Overview of mean nearest-neighbour distance, shear modulus and maximum zone-centre phonon frequency without LO shift for crystals that contain strontium

This page gives calculated mean nearest-neighbour distance, shear modulus and maximum zone-centre phonon frequency without LO shift for 8 crystals that contain strontium. The calculations were done in UPET 0.3.1 at the PET-OMat-S level.

```
crystal    structure  mean nearest-neighbour distance (Å)  shear modulus (GPa)  max. phonon at Γ, no LO shift (cm⁻¹)
Cs5Sr2Bi3     I4/mmm                                 3.84                  6.9                                 101.3
SrFePt          Imma                                 2.84                 40.1                                 185.1
SrZnGaPt         R3m                                 2.74                 21.4                                 193.3
Sr3Nb2S7        C2/m                                 2.60                 26.3                                 387.5
SrCoNO2       P4/mmm                                 2.07                 45.6                                 464.2
SrZrN2          R-3m                                 2.38                102.8                                 572.7
SrRu2SnO6      Fm-3m                                 2.15                 53.7                                 654.0
SrHfC4          C2/m                                 1.69                 42.8                                1589.3
```

There is a rough trend that the maximum zone-centre phonon frequency without LO shift is higher where the shear modulus is higher. SrZrN2 and SrHfC4 do not follow this. The shear modulus of SrZrN2 is higher (102.8 GPa versus 42.8 GPa), but its maximum zone-centre phonon frequency without LO shift of 572.7 cm⁻¹ is lower than the 1589.3 cm⁻¹ of SrHfC4. The highest shear modulus in the table belongs to SrZrN2 (102.8 GPa), the lowest shear modulus to Cs5Sr2Bi3 (6.9 GPa).